For 8 crystals of space group F-43m, the table reports mean nearest-neighbour distance and density as obtained from calculations with PBEsol. These calculations were carried out in VASP.

| crystal | mean nearest-neighbour distance (Å) | density (g/cm³) |
|---|---|---|
| KGaHg2 | 3.1842 | 8.5 |
| CaLiTl2 | 3.1830 | 7.6 |
| MgZrInRu | 2.8668 | 7.6 |
| ScTaZnRe | 2.7670 | 12.2 |
| CaMgSc4Se8 | 2.6488 | 4.1 |
| CsRbSCl6 | 2.5888 | 3.1 |
| Rb2AlGaO4 | 2.1611 | 4.0 |
| NaClO4 | 1.7220 | 2.1 |

Where the density is higher, the mean nearest-neighbour distance is usually larger as well. One exception concerns ScTaZnRe and CaLiTl2. Of the two, ScTaZnRe has the higher density, at 12.2 g/cm³ compared with 7.6 g/cm³. Its mean nearest-neighbour distance of 2.7670 Å is nevertheless smaller than the 3.1830 Å found for CaLiTl2. Across the table, the density is highest for ScTaZnRe and lowest for NaClO4. The two values are 12.2 g/cm³ and 2.1 g/cm³.